Calculated lattice parameter a, minimum optical phonon frequency and effective electron mass of crystals of space group Immm that contain nitrogen

This table holds calculated lattice parameter a, minimum optical phonon frequency and effective electron mass for 6 crystals of space group Immm that contain nitrogen. The calculations used PBEsol and were run in VASP.

| crystal | a (Å) | min. optical phonon at Γ (cm⁻¹) | electron mass (mₑ) |
|---|---|---|---|
| Sc3Al2N5 | 3.034 | 132.7 | 0.30 |
| Al2GaN3 | 2.905 | 192.2 | 0.37 |
| Sc3In2N5 | 3.229 | 112.1 | 0.29 |
| Y2InN3 | 3.405 | 103.2 | 0.36 |
| Sc2Al2InN5 | 3.089 | -120.2 | 0.65 |
| YSc2In2N5 | 3.288 | 104.4 | 0.32 |

The lattice parameter a and the minimum optical phonon frequency tend to move in opposite directions in this table. An exception: YSc2In2N5 has a larger lattice parameter a than Sc2Al2InN5 (3.288 Å against 3.089 Å), yet its minimum optical phonon frequency of 104.4 cm⁻¹ is higher than the -120.2 cm⁻¹ of Sc2Al2InN5. For Y2InN3 the lattice parameter a is 3.405 Å, the largest value here. For Al2GaN3 it is 2.905 Å, the smallest value. Imaginary phonon frequencies are given as negative numbers in this table. Where one appears, the structure is not stable in this form.